Listed here are 16 point defects in crystals that contain yttrium with their outward shift of the neighbours, density of states near the Fermi level and defect formation energy. The values come from calculations with PBEsol, run in VASP.

<table>
<tr><th>crystal</th><th>crystal structure</th><th>defect</th><th>mean outward shift of neighbours (Å)</th><th>DOS within 0.4 eV of the Fermi level (states/eV per atom)</th><th>defect formation energy (eV)</th></tr>
<tr><td>YSc3AlInAs6</td><td>Pmm2</td><td>As vacancy (site 3 of 6), cell of 23 atoms</td><td>-0.2</td><td>0.4</td><td>1.825</td></tr>
<tr><td>YSc2N3</td><td>P-3m1</td><td>Sc-on-Y antisite, cell of 24 atoms</td><td>-0.1</td><td>0.0</td><td>-0.434</td></tr>
<tr><td>YAuSn</td><td>P6_3mc</td><td>Y-on-Au antisite, cell of 36 atoms</td><td>0.0</td><td>0.3</td><td>2.346</td></tr>
<tr><td>YAuPb</td><td>half-Heusler</td><td>Au-on-Y antisite, cell of 24 atoms</td><td>0.0</td><td>0.3</td><td>3.575</td></tr>
<tr><td>YMg</td><td>P-6m2</td><td>Y vacancy (next to 3 Mg and 9 Y), cell of 23 atoms</td><td>0.0</td><td>1.0</td><td>1.049</td></tr>
<tr><td>YRu3B2</td><td>P6/mmm</td><td>Ru vacancy, cell of 35 atoms</td><td>0.0</td><td>0.6</td><td>2.655</td></tr>
<tr><td>Y2Mg</td><td>R32</td><td>Y vacancy (next to 6 Mg and 6 Y), cell of 23 atoms</td><td>0.0</td><td>1.3</td><td>1.404</td></tr>
<tr><td>CaYPS</td><td>Pmmm</td><td>Ca vacancy, −1.6% biaxial strain in the (100) plane, cell of 31 atoms</td><td>0.0</td><td>0.2</td><td>5.712</td></tr>
<tr><td>YSb</td><td>rock salt</td><td>Sb vacancy, cell of 31 atoms</td><td>0.0</td><td>0.3</td><td>0.721</td></tr>
<tr><td>YNbB4</td><td>Pmmm</td><td>Y-on-Nb antisite, cell of 24 atoms</td><td>0.0</td><td>0.2</td><td>0.887</td></tr>
<tr><td>YAl8Cu4</td><td>I4/mmm</td><td>Y-on-Al antisite (14-fold site), cell of 26 atoms</td><td>0.1</td><td>0.3</td><td>0.846</td></tr>
<tr><td>SrYPb6</td><td>Fm-3m</td><td>Sr-on-Y antisite, cell of 32 atoms</td><td>0.1</td><td>0.4</td><td>-0.283</td></tr>
<tr><td>YMg2</td><td>P6_3/mmc</td><td>Y-on-Mg antisite (site 2 of 2), cell of 36 atoms</td><td>0.1</td><td>1.1</td><td>0.363</td></tr>
<tr><td>Y2CuAuSb4</td><td>P-4m2</td><td>Y-on-Cu antisite, cell of 32 atoms</td><td>0.1</td><td>0.3</td><td>-0.566</td></tr>
<tr><td>YAg</td><td>CsCl type</td><td>Y-on-Ag antisite, cell of 32 atoms</td><td>0.1</td><td>1.0</td><td>2.543</td></tr>
<tr><td>YRu2Si2</td><td>I4/mmm</td><td>Y-on-Ru antisite, cell of 25 atoms</td><td>0.3</td><td>0.5</td><td>3.103</td></tr>
</table>

The Ca vacancy in CaYPS shows the highest defect formation energy in the table (5.712 eV), while the Y-on-Cu antisite in Y2CuAuSb4 shows the lowest (-0.566 eV). In this set, the defect formation energy does not follow the density of states near the Fermi level in any recognizable way.

Defect energies are given for neutral defects, with atoms exchanged with the pure elements.